## Crystals of space group P4/mmm that contain oxygen and their band gaps

Calculations with FLEUR at the LDA level furnish the band gaps of the 10 crystals of space group P4/mmm that contain oxygen collected in the following table. The calculations start from structures that had been relaxed with PBEsol. The mean atomic mass is not a result of the calculations but follows directly from the chemical formula.

| crystal | band gap (eV) | mean atomic mass (u) |
|---|---|---|
| BaCdO2 | 0.0 | 70.4 |
| BaSrHf2O6 | 3.6 | 67.8 |
| Ba2TaGaO6 | 1.1 | 62.1 |
| ZnCdSn2O4 | 0.0 | 59.9 |
| BaSrZr2O6 | 3.2 | 50.3 |
| SrZnO2 | 0.0 | 46.2 |
| TiCdSO2 | 0.0 | 44.9 |
| NaTi2BiO6 | 1.9 | 42.4 |
| BaSrTi2O6 | 1.8 | 41.7 |
| MgZnO2 | 1.6 | 30.4 |

No evident connection between the band gap and the mean atomic mass emerges from these values. A mean band gap of 0.0 eV is found for the 3 crystals that contain cadmium, and one of 1.9 eV for the remaining crystals. In the series BaSrTi2O6 1.8 eV, BaSrZr2O6 3.2 eV, BaSrHf2O6 3.6 eV, only one element changes, moving down a group of the periodic table, and the band gap rises at each step.

The band gaps obtained with LDA are, as a rule, smaller than those found by experiment.